# Table of degree of spin polarisation near the Fermi level and formation energy for crystals that contain oxygen

The table lists the degree of spin polarisation near the Fermi level and formation energy of 10 crystals that contain oxygen, calculated with r2SCAN in VASP.

| crystal | structure | degree of spin polarisation (%) | formation energy (eV/atom) |
|---|---|---|---|
| ScNiO3 | R-3c | 100.0 | -2.36 |
| HfRuPb2O6 | P4/mmm | 90.9 | -1.97 |
| MgCd2NiO4 | P3m1 | 88.6 | -1.47 |
| KLaRu2O6 | Imm2 | 99.2 | -1.96 |
| Sr2ZrRuO6 | I4/m | 100.0 | -2.87 |
| SrNiO2 | Cmcm | 97.7 | -1.93 |
| Fe3SO6 | R3 | 92.0 | -1.24 |
| KLaRu2O6 | I-42m | 91.7 | -1.96 |
| La2CrNiO6 | Fm-3m | 100.0 | -2.82 |
| Sr2HfCrO6 | Fm-3m | 100.0 | -3.19 |

Crystals with a higher degree of spin polarisation near the Fermi level tend to have a lower formation energy. The tendency does not hold for SrNiO2 and HfRuPb2O6. Although SrNiO2 has a higher degree of spin polarisation near the Fermi level, 97.7 % against 90.9 %, its formation energy of -1.93 eV/atom is higher than the -1.97 eV/atom of HfRuPb2O6.